For 7 crystals that contain indium, the mean nearest-neighbour distance and density were calculated at the PBEsol level using VASP. The results are collected in the following table. Note on the columns: the mean atomic mass is obtained from the formula, not from the calculations.

| crystal | structure | mean nearest-neighbour distance (Å) | mean atomic mass (u) | density (g/cm³) |
|---|---|---|---|---|
| In6AsP5 | C222 | 2.5533 | 77 | 4.919 |
| Cs2InAuBr6 | P4/mmm | 2.9124 | 106 | 5.363 |
| Zn2InPO2 | I4/mmm | 2.1917 | 51 | 5.826 |
| Al3InNi2 | Fmm2 | 2.5049 | 52 | 5.860 |
| InCu3O2 | P2 | 1.9114 | 56 | 6.192 |
| In4CuAuSn4 | C2 | 2.7493 | 119 | 8.394 |
| TaIn | CsCl type | 2.9072 | 148 | 12.983 |

Reading down the mean nearest-neighbour distance column, the largest value is that of Cs2InAuBr6, 2.9124 Å, and the smallest value is that of InCu3O2, 1.9114 Å. A higher mean atomic mass mostly goes with a larger mean nearest-neighbour distance in this table. The trend does not hold for every pair. InCu3O2 has the higher mean atomic mass (56 u against 51 u), yet its mean nearest-neighbour distance is smaller than that of Zn2InPO2 (1.9114 Å against 2.1917 Å).